## Results for point defects in crystals that contain vanadium: distance to the site's neighbours and change in volume per atom

The following table summarises distance to the site's neighbours and change in volume per atom for 15 point defects in crystals that contain vanadium. The values were computed in MACE 0.3.16 at the MACE-MPA-0 level.

```
crystal,crystal structure,defect,mean distance to neighbours (Å),change in volume (%)
TiVO4,P-42_1m,"Sb-doped, cell of 24 atoms",2.01,2.982
Lu2NbVO8,I-4,"Eu-doped, cell of 24 atoms",2.44,2.567
HfTi2VO8,Cmm2,"Cr-doped, cell of 24 atoms",2.02,1.170
VAl,P4/mmm,6.25% Ga,2.73,-0.149
VB2,P6/mmm,"Mo-doped, cell of 24 atoms",2.34,1.402
TiVSi2,Pmmm,12.5% W,2.74,1.289
Ta3VO10,Pm,5% F,2.11,1.375
V3Ga,Pm-3n,12.5% Hg,2.78,1.189
VGaC2,R3m,"Nb-doped, cell of 28 atoms",2.09,1.305
V3Pd,Pm-3n,"Nb-doped, cell of 32 atoms",2.84,1.330
TaVBe2B2,P-6m2,"Mo-doped, cell of 24 atoms",2.38,0.861
V3Si,Pm-3n,12.5% As,2.63,0.268
Hf2TiVO8,Cm,12.5% N,1.97,0.291
V3Ge,Pm-3n,16.7% Mo,2.77,3.316
Zr4Ta3VC4N4,P3m1,"Mo-doped, cell of 32 atoms",2.21,-0.601
```

No clear relation between the distance to the site's neighbours and the change in volume per atom is found in this table. Nearly equal values of the distance to the site's neighbours are found for Sb-doped TiVO4 and Cr-doped HfTi2VO8 (2.01 Å, 2.02 Å), but the change in volume per atom is clearly different (2.982 % against 1.170 %).